## Band gap and mean nearest-neighbour distance of films that contain oxygen

The table below lists 9 films that contain oxygen with their band gap and mean nearest-neighbour distance, all calculated with PBE in VASP 6.6.1.

| crystal | crystal structure | film | band gap (eV) | mean nearest-neighbour distance (Å) |
|---|---|---|---|---|
| SrCO3(110) | Pnma | 8.4 Å | 3.114 | 1.5242 |
| NbAlO4(001) | C2/m | 6.2 Å | 3.656 | 1.8747 |
| Hf3W2O10(001) | – | 8 Å, W at the surface | 0.354 | 1.9453 |
| Y2Al2SeO5(11-20) | – | 11 Å, Se at the surface | 2.750 | 2.0069 |
| SrTiO3(100) | I4/mcm | 8.3 Å | 2.369 | 2.0136 |
| HfTa2O6(10-10) | P-3m1 | 12.6 Å | 0.000 | 2.0171 |
| HfWO4(100) | P2_1 | 9.9 Å | 0.283 | 2.0203 |
| Mg2ZnO3(010) | Immm | 6.4 Å | 2.322 | 2.1188 |
| In2CO(11-20) | P3m1 | 5.6 Å | 0.000 | 2.1601 |

Crystals with a larger mean nearest-neighbour distance mostly have a smaller band gap, although this is a tendency rather than a strict rule. Compare SrTiO3(100) with Hf3W2O10(001). Although the mean nearest-neighbour distance of SrTiO3(100) (2.0136 Å) is larger than that of Hf3W2O10(001) (1.9453 Å), the band gap of SrTiO3(100) (2.369 eV) is larger than that of Hf3W2O10(001) (0.354 eV). We see the same kind of departure when comparing Mg2ZnO3(010) with HfTa2O6(10-10). Here Mg2ZnO3(010) has the larger mean nearest-neighbour distance, 2.1188 Å as opposed to 2.0171 Å, and yet its band gap (2.322 eV) is larger than that of HfTa2O6(10-10) (0.000 eV).